Exercise: surface energy, band gap and mean nearest-neighbour distance of films with (11-20) faces

The surface energy, band gap and mean nearest-neighbour distance of 8 films with (11-20) faces are given below. These values come from calculations with PBEsol in GPAW.

\begin{tabular}{lrrrrr}
\hline
crystal & crystal structure & film & surface energy (J/m²) & band gap (eV) & mean nearest-neighbour distance (Å) \\
\hline
LaYO3(11-20) & P3m1 & 5.7 Å & 1.3 & 2.6 & 2.195 \\
AlInP2(11-20) & P3m1 & 8.0 Å & 0.7 & 1.7 & 2.386 \\
GaIn2Sb3(11-20) & P3m1 & 4.5 Å & 0.4 & 1.0 & 2.696 \\
AlGa4As5(11-20) & R3m & 8.1 Å & 0.7 & 0.9 & 2.448 \\
GaAlSb2(11-20) & R3m & 8.7 Å & 0.6 & 0.6 & 2.644 \\
Tl(11-20) & hcp & 8.6 Å & 0.4 & 0.0 & 3.273 \\
TaNbN(11-20) & P3m1 & 4.6 Å & 2.9 & 0.0 & 2.056 \\
NbSi2B(11-20) & R3m & 7.8 Å & 1.8 & 0.0 & 2.212 \\
\hline
\end{tabular}

Next we compare the surface energy with the mean nearest-neighbour distance. Crystals with a higher surface energy mostly have a smaller mean nearest-neighbour distance. An exception to the trend: NbSi2B(11-20) has a higher surface energy than LaYO3(11-20) (1.8 J/m² against 1.3 J/m²), but a larger mean nearest-neighbour distance (2.212 Å against 2.195 Å). The largest mean nearest-neighbour distance in the table belongs to Tl(11-20), at 3.273 Å. The smallest belongs to TaNbN(11-20), at 2.056 Å.